In this table, 10 aluminium interstitials appear with their defect formation energy and maximum shift of a host atom. None of the numbers were measured. All were calculated with PET-OMat-S in UPET 0.3.1.

| crystal | crystal structure | defect | defect formation energy (eV) | max. shift of a host atom (Å) |
|---|---|---|---|---|
| AlGaAsN | P3m1 | Al interstitial, cell of 37 atoms | -1.97 | 1.43 |
| Mg2AlIn | P2/m | Al interstitial, cell of 33 atoms | 0.94 | 0.80 |
| Al5BiSb4 | I-4m2 | Al interstitial, cell of 51 atoms | 1.64 | 0.09 |
| Al4Sb3P | P-43m | Al interstitial, cell of 33 atoms | 1.79 | 0.08 |
| Al2Au | antifluorite | Al interstitial, cell of 25 atoms | 1.85 | 0.10 |
| AlInAsP | R3m | Al interstitial, cell of 29 atoms | 2.42 | 0.60 |
| AlGa2InP4 | R3m | Al interstitial, cell of 33 atoms | 2.51 | 2.49 |
| YAl3 | P6_3/mmc | Al interstitial, cell of 25 atoms | 3.40 | 1.21 |
| AlGaO3 | R-3 | Al interstitial, cell of 41 atoms | 4.05 | 0.70 |
| YAlGa4N6 | Cm | Al interstitial, cell of 37 atoms | 5.52 | 0.50 |

At the top end of the maximum shift of a host atom range stands the Al interstitial in AlGa2InP4 with 2.49 Å. The bottom end is the Al interstitial in Al4Sb3P with 0.08 Å. Knowing the maximum shift of a host atom of a crystal here says little about its defect formation energy. The defects are neutral, and their energies are for atoms exchanged with the pure elements.